Calculated distance to the site's neighbours and density of states near the Fermi level for point defects in crystals that contain bismuth

The distance to the site's neighbours and density of states near the Fermi level shown here for 9 point defects in crystals that contain bismuth were obtained by calculation, with PBEsol as the method and GPAW 26.7.0 as the program.

```json
[
  {"crystal": "GaBi", "crystal structure": "zinc blende", "defect": "In-doped, cell of 32 atoms", "mean distance to neighbours (Å)": 2.87, "DOS within 0.4 eV of the Fermi level (states/eV per atom)": 0.11},
  {"crystal": "Mg4GaBi", "crystal structure": "R-3m", "defect": "Ag-doped, cell of 24 atoms", "mean distance to neighbours (Å)": 3.03, "DOS within 0.4 eV of the Fermi level (states/eV per atom)": 0.18},
  {"crystal": "In2BiAs", "crystal structure": "–", "defect": "11.1% Se, sheet", "mean distance to neighbours (Å)": 2.81, "DOS within 0.4 eV of the Fermi level (states/eV per atom)": 0.25},
  {"crystal": "InBi", "crystal structure": "P4/nmm", "defect": "6.25% Sn", "mean distance to neighbours (Å)": 3.13, "DOS within 0.4 eV of the Fermi level (states/eV per atom)": 0.38},
  {"crystal": "PtBi", "crystal structure": "NiAs type", "defect": "25% Sn", "mean distance to neighbours (Å)": 2.82, "DOS within 0.4 eV of the Fermi level (states/eV per atom)": 0.44},
  {"crystal": "Rh3Bi2S2", "crystal structure": "C2/m", "defect": "25% Sn", "mean distance to neighbours (Å)": 2.81, "DOS within 0.4 eV of the Fermi level (states/eV per atom)": 0.53},
  {"crystal": "RuBiO3", "crystal structure": "R3c", "defect": "25% Pd", "mean distance to neighbours (Å)": 2.16, "DOS within 0.4 eV of the Fermi level (states/eV per atom)": 0.54},
  {"crystal": "Rh2Bi", "crystal structure": "antifluorite", "defect": "Ge-doped, cell of 24 atoms", "mean distance to neighbours (Å)": 2.50, "DOS within 0.4 eV of the Fermi level (states/eV per atom)": 0.59},
  {"crystal": "HfAlTlBi2", "crystal structure": "P-4m2", "defect": "Ge-doped, cell of 25 atoms", "mean distance to neighbours (Å)": 2.73, "DOS within 0.4 eV of the Fermi level (states/eV per atom)": 0.64}
]
```

No crystal in the table exceeds InBi with 6.25% Sn in distance to the site's neighbours, which reaches 3.13 Å there, and none falls below RuBiO3 with 25% Pd, at 2.16 Å. If we compare the density of states near the Fermi level with the distance to the site's neighbours, the one generally rises as the other falls, though not in every case. One exception is InBi with 6.25% Sn compared with In-doped GaBi. Although the density of states near the Fermi level of InBi with 6.25% Sn is higher, at 0.38 states/eV per atom against 0.11 states/eV per atom, its distance to the site's neighbours of 3.13 Å is larger than the 2.87 Å of In-doped GaBi. We see the same kind of departure with Ge-doped HfAlTlBi2 and RuBiO3 with 25% Pd. Here the density of states near the Fermi level is higher for Ge-doped HfAlTlBi2 (0.64 states/eV per atom) than for RuBiO3 with 25% Pd (0.54 states/eV per atom), and still the distance to the site's neighbours of Ge-doped HfAlTlBi2 is larger, at 2.73 Å as opposed to 2.16 Å for RuBiO3 with 25% Pd.